# Point defects in crystals that contain carbon and their distance to the site's neighbours and change in volume per atom

For 13 point defects in crystals that contain carbon, distance to the site's neighbours and change in volume per atom were calculated with SevenNet 0.13.0 at the SevenNet-l3i5 level, and the results are collected below.

| crystal | crystal structure | defect | mean distance to neighbours (Å) | change in volume (%) |
|---|---|---|---|---|
| TiNb4AlC2 | P-6m2 | Pb-doped, cell of 32 atoms | 3.04 | 1.300 |
| Zr2CN | Pmmm | O-doped, +3% biaxial strain in the (100) plane, cell of 32 atoms | 2.41 | -0.199 |
| Sc4C3 | R-3m | 4.76% N | 2.40 | -0.786 |
| Zr2Hf3C5 | R-3m | 16.7% Sc | 2.37 | -0.128 |
| Hf5C2N3 | R-3m | O-doped, cell of 30 atoms | 2.34 | -0.353 |
| Ti2CN | R-3m | P-doped, cell of 28 atoms | 2.32 | 2.706 |
| Nb2SnC | P6_3/mmc | 12.5% O | 2.24 | -0.300 |
| NbSiC2 | P3m1 | Zr-doped, cell of 36 atoms | 2.21 | 0.928 |
| HfTaNbC3 | P3m1 | V-doped, cell of 24 atoms | 2.20 | -1.327 |
| Al4CO4 | Cmc2_1 | F-doped, cell of 36 atoms | 2.04 | 0.798 |
| GeC | P3m1 | N-doped, cell of 40 atoms | 2.02 | 0.176 |
| SiC | P3m1 | 5% B | 1.98 | 0.934 |
| Si4GeSn2C5 | Cm | 25% B | 1.76 | -6.354 |

Ranked by distance to the site's neighbours, Pb-doped TiNb4AlC2 stands at the top with 3.04 Å and Si4GeSn2C5 with 25% B at the bottom with 1.76 Å. No clear connection between change in volume per atom and distance to the site's neighbours appears in these results. On average, the distance to the site's neighbours comes to 1.98 Å for the 3 crystals that contain silicon, against 2.34 Å for the rest.